The values in this table come from LDA calculations in VASP 6.6.1 and cover the work function and density of states near the Fermi level of 9 films with (11-20) faces that contain nitrogen. A relaxation with PBE precedes these calculations and supplies the crystal structures.

| crystal | crystal structure | film | work function (eV) | DOS within 0.2 eV of the Fermi level (states/eV per atom) |
|---|---|---|---|---|
| TaWN2(11-20) | P3m1 | 9.2 Å | 4.090 | 0.45 |
| Ta3Mo2N5(11-20) | – | 7 Å, Mo at the surface | 4.795 | 0.65 |
| ZrTiN2(11-20) | P-6m2 | 7.7 Å | 3.821 | 0.55 |
| NbN(11-20) | WC type | 7.4 Å | 4.327 | 0.59 |
| TiSiN2(11-20) | R-3m | 6.9 Å | 4.387 | 0.39 |
| HfWN2(11-20) | P-6m2 | 5.5 Å | 3.790 | 0.21 |
| WN(11-20) | WC type | 7.2 Å | 4.850 | 0.63 |
| TaN(11-20) | WC type | 8.9 Å | 4.684 | 0.53 |
| W3Mo2N5(11-20) | – | 7 Å, Mo at the surface | 4.578 | 0.57 |

In general, the work function rises with the density of states near the Fermi level, although not in every case. The tendency does not hold between ZrTiN2(11-20) and TiSiN2(11-20): the density of states near the Fermi level is 0.55 states/eV per atom for ZrTiN2(11-20) and 0.39 states/eV per atom for TiSiN2(11-20), but the work function is 3.821 eV for ZrTiN2(11-20) and 4.387 eV for TiSiN2(11-20), so ZrTiN2(11-20) has the smaller work function. The largest work function belongs to WN(11-20) (4.850 eV), the smallest to HfWN2(11-20) (3.790 eV).